Crystals that contain oxygen: volume per atom and density

For 9 crystals that contain oxygen, I give the volume per atom and density below. These are calculated values, obtained with r2SCAN as implemented in VASP 6.6.1. Mean atomic masses come from the chemical formulas and are not part of the computed results.

```
crystal	structure	volume per atom (Å³)	density (g/cm³)	mean atomic mass (u)
SiSn3O8	Cmmm	10.94	6.5	42.7
Y2Ti2O7	Fd-3m	11.71	5.0	35.0
CuBiSeO	P4/nmm	17.34	8.8	91.9
SrO	P6_3/mmc	20.42	4.2	51.8
Ba2HfReO6	Fm-3m	13.84	8.8	73.5
ZnO	P6_3mc	11.86	5.7	40.7
LiH3O2	P6/mmm	5.64	2.1	7.0
KTi2BiO6	Fm-3m	11.82	6.2	44.0
TaO	P4/mmm	11.20	14.6	98.5
```

Where the density is higher, the mean atomic mass is usually higher too. SiSn3O8 and SrO do not fit the tendency. With 6.5 g/cm³ against 4.2 g/cm³, SiSn3O8 has the higher density, while its mean atomic mass of 42.7 u is lower than the 51.8 u of SrO. Although its atoms are heavier, SrO is less dense than SiSn3O8 because they take up more room: 20.42 Å³ per atom against 10.94 Å³. Density is mean atomic mass over volume per atom, so this accounts for the difference. The density is highest for TaO and lowest for LiH3O2, at 14.6 g/cm³ and 2.1 g/cm³ respectively. These calculations do not show whether every one of these crystals can be made, and some exist only on paper.